Table of volume per atom, density of states near the Fermi level and formation energy: crystals that contain tantalum

We calculated the volume per atom, density of states near the Fermi level and formation energy of 10 crystals that contain tantalum with BLYP in VASP 6.6.1 and give the results in the table.

| crystal | volume per atom (Å³) | DOS within 0.2 eV of the Fermi level (states/eV per atom) | formation energy (eV/atom) |
|---|---|---|---|
| Zr3TaC4 (Cmmm) | 12.967 | 0.227 | -0.95 |
| TiTa2Si2 (P4/mbm) | 16.177 | 0.316 | -0.46 |
| HfTa3C4 (P4/mmm) | 11.924 | 0.333 | -0.76 |
| TaNbCN (P4/mmm) | 11.542 | 0.443 | -0.69 |
| TaMo7 (P4/mmm) | 16.730 | 0.579 | -0.07 |
| TaMo5 (P4/mmm) | 16.823 | 0.611 | -0.09 |
| Ti3TaSi2Ge2 (Pmmm) | 16.746 | 0.619 | -0.20 |
| TiTaAl2 (P4/mmm) | 17.056 | 0.664 | -0.32 |
| TiTaSi (P-62m) | 16.418 | 0.899 | -0.45 |
| Ta2Ru (I4/mmm) | 17.395 | 0.953 | -0.28 |

The density of states near the Fermi level and the volume per atom tend to go together. A higher density of states near the Fermi level usually comes with a larger volume per atom. One case against the tendency: TiTaSi has a density of states near the Fermi level of 0.899 states/eV per atom and TaMo5 one of 0.611 states/eV per atom, but the volume per atom of TiTaSi (16.418 Å³) is smaller than that of TaMo5 (16.823 Å³). Taking only the 3 crystals that contain carbon, the mean volume per atom comes to 12.144 Å³, against 16.764 Å³ for the remaining ones.